### Table of elastic constant C33 and maximum zone-centre phonon frequency without LO shift for crystals that contain manganese

Calculated values of elastic constant C33 and maximum zone-centre phonon frequency without LO shift are tabulated for 10 crystals that contain manganese. The method is PET-OMat-S and the program UPET 0.3.1. Unlike the other columns, the mean atomic mass comes directly from the formula.

| crystal | structure | mean atomic mass (u) | C33 (GPa) | max. phonon at Γ, no LO shift (cm⁻¹) |
|---|---|---|---|---|
| Mn2NiAuBi2 | R3m | 131 | 112.1 | 188 |
| MnAl2CoPt4 | R-3m | 119 | 264.7 | 261 |
| MnAl2FePt4 | R-3m | 118 | 258.0 | 265 |
| MnFeBi | P-62m | 107 | 96.1 | 209 |
| Mn4Ni5Pt | P4/mmm | 71 | 193.9 | 251 |
| Mn2Fe | P-3m1 | 55 | 311.5 | 222 |
| Mn8Cr | I4/mmm | 55 | 120.0 | 257 |
| VMn2 | CdI2 type | 54 | 368.1 | 301 |
| SrMn2Si2 | P4mm | 51 | 71.2 | 379 |
| MnSnO3 | R3c | 44 | 200.9 | 628 |

The elastic constant C33 ranges from 71.2 GPa for SrMn2Si2 to 368.1 GPa for VMn2. In this table the elastic constant C33 and the maximum zone-centre phonon frequency without LO shift show no clear relation.